# Results for crystals of space group Cmmm: shear modulus, volume per atom and bulk modulus

Calculations with SevenNet-0 in SevenNet 0.13.0 provided the shear modulus, volume per atom and bulk modulus of 7 crystals of space group Cmmm, which are listed in the table below.

```
crystal   shear modulus (GPa)  volume per atom (Å³)  bulk modulus (GPa)
Mo5B6                   52.83                  10.1               261.1
YSc2InN4                78.93                  12.7               178.6
Cr3MoO8                 56.01                  10.7               163.9
PtRuO4                  57.69                  11.1               256.0
Fe3Ni2Pt                53.13                  12.0               158.8
ThMoB4                  76.37                  11.4               197.9
Cr2MoO9                 63.37                  13.9               115.2
```

With 13.9 Å³, the volume per atom of Cr2MoO9 is the largest in the table. That of Mo5B6, 10.1 Å³, is the smallest. The table shows a tendency for the bulk modulus to be lower in crystals whose volume per atom is larger. The comparison of ThMoB4 with Cr3MoO8 departs from the trend: the volume per atom is 11.4 Å³ for ThMoB4 and 10.7 Å³ for Cr3MoO8, but the bulk modulus is 197.9 GPa and 163.9 GPa, so ThMoB4 has the higher value.